The formation energy and volume per atom reported here for 8 crystals of two elements are calculated values. I obtained them with TM, as implemented in VASP, and list them in the table.

```
crystal          formation energy (eV/atom)  volume per atom (Å³)
ZnS (P6_3mc)                        -0.7755                  19.3
TiIn (Pmma)                         -0.1933                  18.8
IrS2 (rutile)                       -0.2028                  17.4
SrO (rock salt)                     -2.8344                  17.3
ZnS (rock salt)                     -0.5725                  16.0
YN (rock salt)                      -1.8433                  14.6
IrO2 (rutile)                       -0.8172                  10.8
Al2O3 (R-3c)                        -3.1531                   8.5
```

- The calculated volume per atom is smallest for Al2O3, with 8.5 Å³, and largest for ZnS (P6_3mc), with 19.3 Å³.
- Crystals with a larger volume per atom tend to have a higher formation energy as well, although the trend is not strict.
- This does not hold for ZnS (P6_3mc) and IrS2. Although ZnS (P6_3mc) has the larger volume per atom (19.3 Å³ against 17.4 Å³), its formation energy (-0.7755 eV/atom) is lower than that of IrS2 (-0.2028 eV/atom).